Calculations with r2SCAN in the unnamed plane-wave code give the formation energy, volume per atom and electronic permittivity of the 7 crystals of space group P1 shown in the table.

```json
[
  {"crystal": "GaAg2BSeS3", "formation energy (eV/atom)": -0.4592, "volume per atom (Å³)": 19.465, "electronic relative permittivity": 7.0},
  {"crystal": "Zn3Be3Te4Se2", "formation energy (eV/atom)": -0.5902, "volume per atom (Å³)": 23.614, "electronic relative permittivity": 7.0},
  {"crystal": "ZnBeTeSe", "formation energy (eV/atom)": -0.6295, "volume per atom (Å³)": 22.722, "electronic relative permittivity": 6.7},
  {"crystal": "GeSnSeS3", "formation energy (eV/atom)": -0.4103, "volume per atom (Å³)": 27.546, "electronic relative permittivity": 5.5},
  {"crystal": "GeSn3Se2S6", "formation energy (eV/atom)": -0.4148, "volume per atom (Å³)": 28.787, "electronic relative permittivity": 5.4},
  {"crystal": "Mg4Si2GeSnN8", "formation energy (eV/atom)": -0.9689, "volume per atom (Å³)": 11.643, "electronic relative permittivity": 4.6},
  {"crystal": "Li2AlInSeS3", "formation energy (eV/atom)": -1.2800, "volume per atom (Å³)": 22.090, "electronic relative permittivity": 4.5}
]
```

Volume per atom and formation energy tend to rise together, a larger volume per atom mostly going with a higher formation energy. The tendency does not hold for ZnBeTeSe and GaAg2BSeS3: the volume per atom of ZnBeTeSe is larger (22.722 Å³ against 19.465 Å³), while its formation energy is lower (−0.6295 eV/atom against −0.4592 eV/atom). For the 4 crystals that contain sulfur, the mean volume per atom is 24.472 Å³, against 19.326 Å³ for the others. Among these crystals the volume per atom is largest for GeSn3Se2S6 (28.787 Å³) and smallest for Mg4Si2GeSnN8 (11.643 Å³).